A look at crystals of three elements through their volume per atom and minimum direct gap

The table below lists the volume per atom and minimum direct gap of 17 crystals of three elements, all calculated with AM05 in VASP 6.6.1.

```
crystal                    volume per atom (Å³)  minimum direct gap (eV)
KGaTe2 (I-42d)                           36.720                     1.43
SnPbTe2 (R-3m)                           32.500                     0.29
AlAgSe2 (I-42d)                          24.288                     1.15
BaHgO2 (R-3m)                            24.262                     2.83
LiAlSe2 (I-42d)                          23.340                     3.06
Al3AsP2 (P3m1)                           21.314                     2.39
Rb2PbO3 (Cmcm)                           20.727                     1.34
TiSiO4 (F-43m)                           20.643                     4.27
AlBAs2 (R3m)                             18.187                     0.56
GaBAs2 (R3m)                             18.002                     0.38
SnS2O6 (Pa-3)                            14.491                     2.16
SrSnO3 (cubic perovskite)                13.472                     2.15
ScNbO4 (Cmmm)                            11.991                     2.05
MgZn4O5 (R3m)                            11.914                     0.99
YTaO4 (P-4m2)                            11.274                     2.80
AlInO3 (R3c)                             10.233                     2.47
BNO2 (Pmm2)                               9.562                     0.30
```

Knowing the volume per atom of a crystal here tells us little about its minimum direct gap. AlAgSe2 and BaHgO2 are a near match in volume per atom (24.288 Å³ and 24.262 Å³) but not in minimum direct gap, which is 1.15 eV for AlAgSe2 and 2.83 eV for BaHgO2.